Mean nearest-neighbour distance and surface energy of films that contain silicon

We calculated mean nearest-neighbour distance and surface energy for 12 films that contain silicon. All values come from PET-OMat-S calculations carried out in UPET.

| crystal | crystal structure | film | mean nearest-neighbour distance (Å) | surface energy (J/m²) |
|---|---|---|---|---|
| SiSe2(110) | I-42d | 10.0 Å | 2.247 | 0.443 |
| Pd2SiGe(100) | Pmma | 7.3 Å | 2.502 | 0.565 |
| BaSi(100) | Cmcm | 12.3 Å | 2.930 | 0.624 |
| SiO2(100) | rutile | 12.7 Å | 1.754 | 0.993 |
| Ni2SiGe(001) | P2_1/m | 17.0 Å | 2.315 | 1.252 |
| CoSi2(111) | fluorite | 18.4 Å | 2.311 | 1.281 |
| NiIr2Si6(100) | Immm | 5.9 Å | 2.361 | 1.317 |
| Co2NiSi6(11-20) | P-3m1 | 7.5 Å | 2.303 | 1.537 |
| WSiGe(010) | Cm | 6.9 Å | 2.585 | 1.737 |
| NiRuSi(10-10) | P-62m | 5.8 Å | 2.384 | 2.128 |
| CoNiSi2(010) | Pmn2_1 | 5.1 Å | 2.285 | 2.319 |
| Si3N4(0001) | P6_3/m | 7.2 Å | 1.686 | 2.725 |

No clear connection between surface energy and mean nearest-neighbour distance can be seen among these crystals.